Band gap, maximum atomic spin moment and mean nearest-neighbour distance in films that contain oxygen

The table lists the calculated band gap, maximum atomic spin moment and mean nearest-neighbour distance of 9 films that contain oxygen, obtained with PBE in VASP.

| crystal | crystal structure | film | band gap (eV) | max. spin moment of an atom (μB) | mean nearest-neighbour distance (Å) |
|---|---|---|---|---|---|
| NaGdO2(001) | I4_1/amd | 5.3 Å | 2.421 | 6.76 | 2.2813 |
| MnO(001) | rock salt | 11.1 Å | 0.000 | 4.40 | 2.2207 |
| Mn2FeO3(110) | – | 9 Å, Fe at the surface | 0.000 | 4.22 | 2.0881 |
| YCrO3(100) | Pnma | 5.6 Å | 0.599 | 2.72 | 1.9691 |
| NiWO4(001) | P2/c | 5.0 Å | 0.241 | 1.55 | 1.8171 |
| V2SO3(100) | – | 9 Å, S at the surface | 0.000 | 1.42 | 1.9198 |
| VO2(001) | rutile | 4.3 Å | 0.000 | 0.83 | 1.8122 |
| TiTaO4(010) | Cmmm | 3.4 Å | 0.288 | 0.79 | 1.9704 |
| TiWO4(100) | Imm2 | 8.0 Å | 0.000 | 0.76 | 1.8703 |

The mean nearest-neighbour distance broadly follows the maximum atomic spin moment: crystals whose maximum atomic spin moment is larger mostly have a larger mean nearest-neighbour distance. NiWO4(001) departs from this: its maximum atomic spin moment is larger than that of TiTaO4(010) (1.55 μB against 0.79 μB), yet its mean nearest-neighbour distance is smaller (1.8171 Å against 1.9704 Å). Of the crystals listed, NaGdO2(001) has the largest mean nearest-neighbour distance (2.2813 Å) and VO2(001) the smallest mean nearest-neighbour distance (1.8122 Å).